A computational survey of minimum optical phonon frequency, Fermi velocity, volume per atom and lattice parameter c in crystals of the NiAs type

Using r2SCAN within the unnamed code, we calculated the minimum optical phonon frequency, Fermi velocity, volume per atom and lattice parameter c of 8 crystals of the NiAs type. The results are collected in the table.

```
crystal  min. optical phonon at Γ (cm⁻¹)  mean Fermi velocity (×10⁵ m/s)  volume per atom (Å³)   c (Å)
PtBi                               66.97                            9.50                 23.01  5.5304
TiSn                              121.41                            3.29                 22.23  6.6958
CdAu                               78.75                           11.74                 22.17  5.4608
GaAs                               62.69                            8.24                 19.11  6.3079
TiGe                              160.58                            3.89                 17.91  6.3694
NbSe                              131.30                            4.99                 17.83  6.9894
NiSn                              135.37                            7.24                 17.00  5.0432
TiSi                              178.35                            5.30                 14.84  8.2871
```

A higher minimum optical phonon frequency is, for the most part, accompanied by a smaller volume per atom. A counterexample is given by TiSn and GaAs. With a minimum optical phonon frequency of 121.41 cm⁻¹, TiSn exceeds GaAs (62.69 cm⁻¹) in this respect, but its volume per atom, 22.23 Å³, is larger than the 19.11 Å³ found for GaAs. The series TiSi 14.84 Å³, TiGe 17.91 Å³, TiSn 22.23 Å³, which differs only in one element taken from successive periods of the same group, shows a steady increase in volume per atom.